The table below lists the change in volume per atom and distance to the site's neighbours of 8 point defects in crystals that contain carbon, all calculated with PBEsol in the unnamed code.

| crystal | crystal structure | defect | change in volume (%) | mean distance to neighbours (Å) |
|---|---|---|---|---|
| Ti4HgPbC2 | P-6m2 | Bi-doped, cell of 32 atoms | 0.216 | 3.07 |
| Zr3C2N | P-31m | S-doped, cell of 36 atoms | 1.979 | 2.49 |
| SiC | R3m | 3.12% Se | 2.203 | 2.31 |
| Hf2Ti3CN4 | R-3m | 25% B | 3.632 | 2.29 |
| TiV7Al4C4 | Pm | 14.3% Nb | 3.023 | 2.13 |
| TiSiC2 | R3m | Hf-doped, −1% biaxial strain in the (0001) plane, cell of 64 atoms | 0.398 | 2.11 |
| Si4SnC5 | Cm | Ga-doped, cell of 50 atoms | -1.081 | 2.04 |
| MoSi7C8 | R3m | 14.3% Ga | 2.240 | 1.99 |

The distance to the site's neighbours is largest for Bi-doped Ti4HgPbC2 (3.07 Å) and smallest for MoSi7C8 with 14.3% Ga (1.99 Å). In this table there is no clear relation between distance to the site's neighbours and change in volume per atom. With a distance to the site's neighbours of 2.13 Å, TiV7Al4C4 with 14.3% Nb is very near Hf-doped TiSiC2 at 2.11 Å. The change in volume per atom is another matter: 3.023 % against 0.398 %.